For 18 crystals of space group P-3m1, the shear modulus, mean nearest-neighbour distance and Debye temperature were calculated with EAM, using LAMMPS. The results are collected in the following table.

```
crystal   shear modulus (GPa)  mean nearest-neighbour distance (Å)  elastic Debye temperature (K)
Fe3Co2Ni                   59                               2.4544                            396
Fe3Co2Pd                   62                               2.4664                            384
Co2Ni9Pt                   77                               2.4811                            406
CoNi2                      78                               2.4921                            443
FeCoNi2                    64                               2.5038                            406
Ni5Pd                      62                               2.5090                            376
CoCu                       58                               2.5128                            377
Ni2Pd                      53                               2.5278                            334
Cu5Pt                      41                               2.5516                            275
Fe5Pd                      41                               2.5630                            314
NiPd                       48                               2.5658                            305
CoCuPd                     47                               2.5865                            314
FeMo2                     100                               2.6355                            442
AuMo2                      79                               2.7441                            322
Ti4W5                     101                               2.7539                            373
Ag5Pt                      37                               2.8198                            227
TiAl5                      22                               2.8565                            359
AlAg                       26                               2.8572                            261
```

The highest Debye temperature in the table was that of CoNi2, 443 K, and the lowest was that of Ag5Pt, 227 K. As a tendency, the Debye temperature increased along with the shear modulus across the table. One exception was AuMo2: its shear modulus was higher than that of Fe3Co2Ni (79 GPa against 59 GPa), yet its Debye temperature, 322 K, was lower than the 396 K of Fe3Co2Ni. The tendency was likewise broken by NiPd when set beside TiAl5. Its shear modulus was higher, 48 GPa as opposed to 22 GPa for TiAl5, while its Debye temperature was lower, 305 K as opposed to 359 K. For the 7 crystals that contain cobalt, the mean Debye temperature was 389 K. For the rest of the table it was 326 K.